Calculated values: density, minimum direct gap and volume per atom of crystals that contain hafnium

We calculated the density, minimum direct gap and volume per atom of 16 crystals that contain hafnium with LDA in SIESTA 5.4.2. The table collects the results. The mean atomic mass is not computed but derived from the chemical formula.

| crystal | structure | density (g/cm³) | minimum direct gap (eV) | volume per atom (Å³) | mean atomic mass (u) |
|---|---|---|---|---|---|
| HfTi3O8 | Cmmm | 5.88 | 2.0 | 10.6 | 38 |
| HfTi2SiO8 | Pm | 5.95 | 1.7 | 10.0 | 36 |
| Zr3HfSe8 | P-43m | 6.53 | 0.4 | 23.0 | 90 |
| MgHfO3 | I4/mcm | 7.06 | 2.1 | 11.8 | 50 |
| Sr2HfSnO6 | P4/mmm | 7.07 | 2.9 | 13.3 | 57 |
| BaSrHfTiO6 | F-43m | 7.11 | 2.4 | 12.8 | 55 |
| HfSeS | P6_3mc | 7.18 | 1.4 | 22.3 | 97 |
| HfSe2 | CdI2 type | 7.98 | 1.3 | 23.3 | 112 |
| HfGeO4 | Cmmm | 8.07 | 1.4 | 10.8 | 53 |
| BaHf2SnO6 | P4/mmm | 8.58 | 3.2 | 13.7 | 71 |
| HfBrN | R-3m | 8.59 | 2.3 | 17.6 | 91 |
| ZrHfO4 | P2_1/m | 8.61 | 4.2 | 10.7 | 56 |
| HfSnO4 | P4/mmm | 9.34 | 0.7 | 10.7 | 60 |
| HfTiPb2O6 | I4mm | 9.61 | 2.5 | 12.7 | 74 |
| ZrHf3O8 | P-42m | 9.81 | 4.3 | 10.6 | 63 |
| HfO2 | Pnma | 12.30 | 3.2 | 9.5 | 70 |

Where the mean atomic mass is higher, the volume per atom is mostly larger as well. HfO2 runs against this tendency: its mean atomic mass is higher than that of MgHfO3 (70 u vs. 50 u), but its volume per atom is smaller (9.5 Å³ vs. 11.8 Å³). Crystals that contain selenium (3 in the table) average 22.9 Å³ in volume per atom, the others 11.9 Å³. The calculations leave open whether all of these crystals can be made, and some of them exist only on paper.